The table below gives mean nearest-neighbour distance and minimum direct gap for 10 crystals of two elements. All values were obtained from PBEsol+SOC calculations carried out in VASP.

| crystal | structure | mean nearest-neighbour distance (Å) | minimum direct gap (eV) |
|---|---|---|---|
| PbSe | rock salt | 3.04 | 0.22 |
| SnSe | rock salt | 2.97 | 0.20 |
| Ca2C | antifluorite | 2.69 | 0.15 |
| HfS2 | P4_2/nmc | 2.51 | 0.56 |
| MgS | wurtzite | 2.44 | 3.31 |
| ZnSe | zinc blende | 2.44 | 1.10 |
| ThO2 | fluorite | 2.41 | 4.40 |
| Mg2C | antifluorite | 2.35 | 1.49 |
| HfO2 | fluorite | 2.17 | 3.73 |
| WN2 | P6_3/mmc | 1.63 | 1.52 |

- As a rule, though not without exceptions, the crystals with the larger mean nearest-neighbour distances show the smaller minimum direct gaps.
- ThO2 runs against this trend. Its mean nearest-neighbour distance is larger than that of WN2 (2.41 Å against 1.63 Å), yet its minimum direct gap is larger (4.40 eV against 1.52 eV).
- Taking only the 3 crystals that contain selenium, the mean minimum direct gap comes to 0.51 eV. Over all other entries it is 2.17 eV.
- A similar mean nearest-neighbour distance does not imply a similar minimum direct gap, as ZnSe and ThO2 show: 2.44 Å and 2.41 Å in mean nearest-neighbour distance, but 1.10 eV and 4.40 eV in minimum direct gap.